# Calculated maximum atomic spin moment and gap between filled and empty levels of point defects in crystals that contain lithium

This table collects the maximum atomic spin moment and gap between filled and empty levels of 10 point defects in crystals that contain lithium. Each value was calculated in VASP 6.6.1 with LAK. The geometries had been optimized with r2SCAN prior to the calculations reported here.

```
crystal          crystal structure                                             defect  max. spin moment of an atom (μB)  gap between filled and empty levels (eV)
Li2TaNbO6                       R3                         Hf-doped, cell of 40 atoms                              0.15                                       0.0
Li3N                        P6/mmm                          O-doped, cell of 32 atoms                              0.06                                       0.0
Li3TaO4                      I-43m                       Li vacancy, cell of 31 atoms                              0.14                                       0.0
Li2TiO3                       C2/c         Li vacancy (site 2 of 2), cell of 35 atoms                              0.08                                       0.0
Li2SiO3                     Cmc2_1                         Al-doped, cell of 36 atoms                              0.37                                       0.4
Li4Nb3Mn3Te2O16                 Cm  Mn-on-Li antisite (site 4 of 4), cell of 28 atoms                              4.50                                       0.4
Li2S                  antifluorite                         Cd-doped, cell of 48 atoms                              0.25                                       0.8
Li2PtH4                     I4/mmm                        H vacancy, cell of 27 atoms                              0.33                                       0.9
LiHS                        Pmc2_1                         Sb-doped, cell of 24 atoms                              0.32                                       1.0
BaLiF3            cubic perovskite                   F interstitial, cell of 41 atoms                              0.45                                       1.5
```

For most pairs of crystals, the one with the larger gap between filled and empty levels also has the larger maximum atomic spin moment. One counterexample is Sb-doped LiHS, whose gap between filled and empty levels of 1.0 eV is larger than that of the Mn-on-Li antisite in Li4Nb3Mn3Te2O16 (0.4 eV). Its maximum atomic spin moment of 0.32 μB is nevertheless smaller than the 4.50 μB found for the Mn-on-Li antisite in Li4Nb3Mn3Te2O16. Splitting the table by whether the crystals contain oxygen gives a mean gap between filled and empty levels of 0.2 eV for those 5 and 0.8 eV for the rest.